### Volume per atom, Fermi velocity and density computed for a set of crystals of two elements

The volume per atom, Fermi velocity and density given here for 10 crystals of two elements are results of r2SCAN calculations run in VASP 6.6.1. Unlike the other columns, the mean atomic mass is not calculated but taken from the formula.

```
crystal            mean atomic mass (u)  volume per atom (Å³)  mean Fermi velocity (×10⁵ m/s)  density (g/cm³)
NbNi3 (I4/mmm)                       67                12.060                             4.2            9.259
NiRu3 (P-6m2)                        90                12.937                             4.2           11.613
LiAl3 (I4/mmm)                       22                15.978                            11.2            2.283
CdCu (Fd-3m)                         88                15.992                            14.1            9.136
Ag3W (Cu3Au type)                   127                16.996                             1.8           12.394
CuS (wurtzite)                       48                17.203                             4.4            4.614
MnAs (NiAs type)                     65                17.348                             5.6            6.215
Zn3Sn (I4/mmm)                       79                17.661                            14.7            7.401
TaAs (wurtzite)                     128                18.589                             3.8           11.428
SrSi2 (I4/mmm)                       48                29.175                             5.1            2.728
```

Among these crystals, the Fermi velocity is highest for Zn3Sn (14.7 ×10⁵ m/s) and lowest for Ag3W (1.8 ×10⁵ m/s). The Fermi velocity tends to fall as the density rises across the table.

CdCu has a higher density than CuS, 9.136 g/cm³ against 4.614 g/cm³. Its Fermi velocity is nevertheless higher, 14.1 ×10⁵ m/s against 4.4 ×10⁵ m/s. Zn3Sn and SrSi2 also depart from the tendency. Although Zn3Sn has the higher density of the two (7.401 g/cm³ against 2.728 g/cm³), its Fermi velocity of 14.7 ×10⁵ m/s is higher than the 5.1 ×10⁵ m/s found for SrSi2. NbNi3 and CdCu have nearly the same density (9.259 g/cm³ and 9.136 g/cm³) but clearly different Fermi velocities (4.2 ×10⁵ m/s and 14.1 ×10⁵ m/s).